This log entry collects the density and band gap of 9 crystals of space group I-42m, calculated at the r2SCAN+rVV10 level in VASP 6.6.1.

| crystal | density (g/cm³) | band gap (eV) |
|---|---|---|
| Zr2HfTiO8 | 6.818 | 3.846 |
| ScAl2BiO6 | 6.721 | 3.183 |
| AlGaTl2Se4 | 6.574 | 0.797 |
| Ga4Bi2SbP | 6.418 | 0.000 |
| Zr3TiO8 | 5.649 | 3.833 |
| AgIO4 | 5.437 | 0.326 |
| CaLi2GeO4 | 3.669 | 4.863 |
| Mg4TeSe2S | 3.231 | 3.052 |
| Si7Sn | 3.036 | 0.600 |

Plotted against each other, band gap and density scatter without a clear trend in this set. At the top of the range sits Zr2HfTiO8, with a density of 6.818 g/cm³. Si7Sn is at the bottom with 3.036 g/cm³.

These calculations do not show whether all of these crystals can be made. Some exist only on paper.